# Defect formation energy, outward shift of the neighbours and maximum shift of a host atom for point defects in crystals that contain selenium

We calculated the defect formation energy, outward shift of the neighbours and maximum shift of a host atom for 7 point defects in crystals that contain selenium with PET-OMAD-S+D3(BJ) in UPET, and the results are listed below.

```
crystal	crystal structure	defect	defect formation energy (eV)	mean outward shift of neighbours (Å)	max. shift of a host atom (Å)
ZnCd3HgSe5	Cm	Zn vacancy, cell of 39 atoms	2.8	-0.2	0.411
Zn2CdSe3	P6_3mc	Cd vacancy, cell of 47 atoms	2.3	-0.3	0.368
Zn2SeS	P3m1	Zn vacancy (next to 1 S and 3 Se), cell of 35 atoms	3.2	-0.2	0.241
MoTeSe	P-6m2	Mo vacancy (next to 6 Te), cell of 23 atoms	2.5	-0.1	0.150
ZnCdSeS	P3m1	S-on-Se antisite, +1% biaxial strain in the (0001) plane, cell of 36 atoms	-0.3	-0.1	0.092
Mo4Se3S5	P3m1	Se-on-S antisite (site 5 of 5), cell of 36 atoms	0.6	0.0	0.050
Hf2Se3S	P3m1	Se-on-S antisite, −2% biaxial strain in the (0001) plane, cell of 24 atoms	0.6	0.0	0.033
```

The defect formation energy runs from -0.3 eV for the S-on-Se antisite in ZnCdSeS up to 3.2 eV for the Zn vacancy in Zn2SeS. There is a tendency here: a larger maximum shift of a host atom usually goes along with a higher defect formation energy. The trend is not followed by the S-on-Se antisite in ZnCdSeS and the Se-on-S antisite in Hf2Se3S. The maximum shift of a host atom of the S-on-Se antisite in ZnCdSeS is larger (0.092 Å, against 0.033 Å for the Se-on-S antisite in Hf2Se3S), while the defect formation energy of the S-on-Se antisite in ZnCdSeS, at -0.3 eV, is lower than the 0.6 eV of the Se-on-S antisite in Hf2Se3S. The crystals that contain sulfur, 4 in all, have a mean defect formation energy of 1.0 eV, while the other crystals have a mean of 2.5 eV. The defects are neutral. Their energies assume that atoms are exchanged with the pure elements.